Results for single layers: minimum direct gap and ionisation energy

This table collects our r2SCAN results for the minimum direct gap and ionisation energy of 12 single layers. We run all calculations in GPAW 26.7.0. All structures have already been relaxed with PBE, and we use them as they are.

| crystal | minimum direct gap (eV) | ionisation energy (eV) |
|---|---|---|
| Hf2TeSeS2 | 0.418 | 5.2 |
| TiS2 | 0.641 | 6.1 |
| ZrPtSe4 | 0.878 | 5.5 |
| MoTe2 | 1.165 | 5.0 |
| WTe2 | 1.168 | 4.8 |
| Sb2S3 | 1.184 | 6.1 |
| HfSeS | 1.287 | 6.2 |
| SnSe2 | 1.384 | 6.4 |
| Bi2TeSe2 | 1.579 | 6.2 |
| PtSnS4 | 1.965 | 6.5 |
| Si4Sn2As3P3 | 2.006 | 5.8 |
| ScCl3 | 4.393 | 8.6 |

Hf2TeSeS2 gives the smallest minimum direct gap we find in this table, 0.418 eV, while ScCl3 gives the largest minimum direct gap, 4.393 eV. The ionisation energy tends to rise with the minimum direct gap: where the minimum direct gap is larger, the ionisation energy is mostly higher too. Si4Sn2As3P3 and HfSeS go against this tendency: Si4Sn2As3P3 has the larger minimum direct gap (2.006 eV against 1.287 eV), yet its ionisation energy is lower, 5.8 eV against 6.2 eV.